Computed values of the Fermi velocity and density of states at the Fermi level are given for 9 crystals that contain carbon. We used LDA within GPAW. The mean atomic mass follows from the composition. It is not an output of the calculations.

| crystal | structure | mean Fermi velocity (×10⁵ m/s) | DOS at the Fermi level (states/eV per atom) | mean atomic mass (u) |
|---|---|---|---|---|
| TiC | rock salt | 5.513 | 0.15 | 29.9 |
| VC | NiAs type | 2.754 | 0.78 | 31.5 |
| VC | rock salt | 4.870 | 0.53 | 31.5 |
| VC | P6_3/mmc | 3.670 | 0.68 | 31.5 |
| Si3C | R3m | 8.049 | 0.21 | 24.1 |
| VC | WC type | 2.652 | 1.09 | 31.5 |
| YNbC2 | R-3m | 5.228 | 0.17 | 51.5 |
| NbC | rock salt | 8.300 | 0.36 | 52.5 |
| YHfC2 | R-3m | 6.058 | 0.47 | 72.9 |

VC (WC type) has the highest density of states at the Fermi level in the table, at 1.09 states/eV per atom. TiC has the lowest, at 0.15 states/eV per atom. We observe an inverse trend between the Fermi velocity and the density of states at the Fermi level. Exceptions may occur. NbC and TiC run against this trend. NbC has the higher Fermi velocity (8.300 ×10⁵ m/s against 5.513 ×10⁵ m/s). Yet its density of states at the Fermi level is higher (0.36 states/eV per atom against 0.15 states/eV per atom).